Calculations with r2SCAN+D3(BJ) in GPAW 26.7.0 gave electron affinity, ionisation energy and minimum direct gap for 12 single layers. The results are listed below. The crystal structures were relaxed beforehand with PBE+D3(BJ), a different method.

| crystal | electron affinity (eV) | ionisation energy (eV) | minimum direct gap (eV) |
|---|---|---|---|
| CaH2O2 | 0.8 | 5.2 | 4.464 |
| CaCl2 | 2.2 | 8.6 | 6.662 |
| PbI2 | 3.6 | 6.6 | 3.325 |
| HgSnSe2 | 4.2 | 5.8 | 1.735 |
| P | 4.2 | 5.1 | 0.885 |
| Bi2Te3 | 4.2 | 5.6 | 1.507 |
| Bi2Te2Se | 4.4 | 5.6 | 1.487 |
| BiSbTeSe2 | 4.6 | 5.8 | 1.378 |
| Sb2S3 | 5.0 | 5.9 | 1.148 |
| LiAuI4 | 5.4 | 6.4 | 1.090 |
| GeSnS4 | 5.6 | 6.8 | 1.435 |
| CuAuO4F2 | 6.1 | 7.3 | 1.204 |

- A larger minimum direct gap mostly goes with a smaller electron affinity.
- Compare GeSnS4 and P. For GeSnS4, the minimum direct gap is 1.435 eV, for P it is 0.885 eV. So the minimum direct gap of GeSnS4 is larger. But the electron affinity of GeSnS4, 5.6 eV, is larger than that of P, 4.2 eV.
- CaCl2 has the largest minimum direct gap in the table, 6.662 eV. The smallest minimum direct gap belongs to P, with 0.885 eV.